The mean nearest-neighbour distance and lattice thermal conductivity at 300 K of crystals that contain chlorine

This table lists the mean nearest-neighbour distance and lattice thermal conductivity at 300 K of 7 crystals that contain chlorine. All values were calculated with PET-OMAD-S+D3(BJ) in UPET 0.3.1.

\begin{tabular}{lrrr}
\hline
crystal & structure & mean nearest-neighbour distance (Å) & lattice thermal conductivity at 300 K (W/(m K)) \\
\hline
CaClF & P4/nmm & 2.51 & 4.3 \\
SrClF & P4/nmm & 2.64 & 3.8 \\
NaCl & rock salt & 2.75 & 7.3 \\
Na2BrCl & P4/nmm & 2.76 & 3.0 \\
BaClF & P4/nmm & 2.78 & 3.5 \\
SrCl2 & fluorite & 2.96 & 3.4 \\
BaCl2 & fluorite & 3.10 & 3.4 \\
\hline
\end{tabular}

For BaCl2 the mean nearest-neighbour distance is 3.10 Å. No crystal in the table goes above that. For CaClF it is 2.51 Å, and none goes below. A rough rule holds in this set. A larger mean nearest-neighbour distance tends to come with a lower lattice thermal conductivity at 300 K. Treat it as a tendency only. The trend does not hold for every pair. Compare SrCl2 with Na2BrCl. The mean nearest-neighbour distance of SrCl2 is 2.96 Å, that of Na2BrCl is 2.76 Å. But the lattice thermal conductivity at 300 K of SrCl2 is higher, at 3.4 W/(m K) against 3.0 W/(m K). In the series CaClF 2.51 Å, SrClF 2.64 Å, BaClF 2.78 Å, one element moves down its group. With each step the mean nearest-neighbour distance gets larger. A similar mean nearest-neighbour distance does not mean a similar lattice thermal conductivity at 300 K. NaCl and Na2BrCl show this. The mean nearest-neighbour distance is 2.75 Å against 2.76 Å, but the lattice thermal conductivity at 300 K is 7.3 W/(m K) against 3.0 W/(m K).